For 11 point defects in crystals that contain silicon, the distance to the site's neighbours and maximum gap near the Fermi level were calculated with LDA using VASP and are given below.

```
crystal     crystal structure                             defect  mean distance to neighbours (Å)  max. gap near the Fermi level (eV)
SnSiO4                   Cmmm         Sb-doped, cell of 24 atoms                            2.068                                1.41
Si2GeN4                   R3m         Sb-doped, cell of 28 atoms                            2.006                                1.98
Si2GeSn3N8                 Pm         Sb-doped, cell of 28 atoms                            2.012                                0.82
SiSeS                       –  Bi-doped, sheet, cell of 36 atoms                            2.853                                0.47
SiGeO4                   Cmmm          B-doped, cell of 24 atoms                            1.928                                3.56
SiC                       R3m          B-doped, cell of 40 atoms                            1.937                                1.41
Mg2SiGeO6                  R3         Sn-doped, cell of 40 atoms                            2.323                                2.63
Si4SnC5                  P3m1          B-doped, cell of 40 atoms                            1.951                                1.09
Si3N4                   I-43d         Ga-doped, cell of 28 atoms                            1.887                                3.85
SiGe                       Cc         Ga-doped, cell of 32 atoms                            2.375                                0.28
SiO2                 P4_2/mnm         Se-doped, cell of 24 atoms                            1.953                                3.03
```

In most cases, the distance to the site's neighbours is smaller where the maximum gap near the Fermi level is larger. The trend does not hold for Sn-doped Mg2SiGeO6 and B-doped Si4SnC5. Although the maximum gap near the Fermi level of Sn-doped Mg2SiGeO6 is larger (2.63 eV versus 1.09 eV), its distance to the site's neighbours, 2.323 Å, is larger than that of B-doped Si4SnC5, 1.951 Å. Among these crystals, the distance to the site's neighbours of Bi-doped SiSeS is largest, at 2.853 Å. That of Ga-doped Si3N4 is smallest, at 1.887 Å.